### Density and lattice parameter a of crystals of space group I4_1md that contain oxygen

Here you find calculated density and lattice parameter a for 15 crystals of space group I4_1md that contain oxygen. The method is SevenNet-0, and the program is SevenNet.

| crystal | density (g/cm³) | a (Å) |
|---|---|---|
| YTaO4 | 6.81 | 6.99 |
| GeSnO4 | 6.31 | 6.60 |
| YAgSeO | 6.21 | 5.37 |
| Ti4CO | 4.78 | 7.05 |
| TaCrO4 | 7.24 | 6.67 |
| TaAlO4 | 7.11 | 6.54 |
| LuTaO4 | 8.98 | 6.90 |
| GdAgSeO | 7.58 | 5.39 |
| ZrRuO4 | 5.85 | 6.81 |
| IrWO4 | 10.46 | 6.68 |
| ScTaO4 | 6.58 | 6.80 |
| HfSnO4 | 7.87 | 6.85 |
| TiGeO4 | 4.98 | 6.43 |
| HfTiO4 | 6.85 | 6.74 |
| ZrTaO4 | 7.32 | 6.95 |

We find no clear link between density and lattice parameter a in this data. The lattice parameter a spans from 5.37 Å for YAgSeO to 7.05 Å for Ti4CO.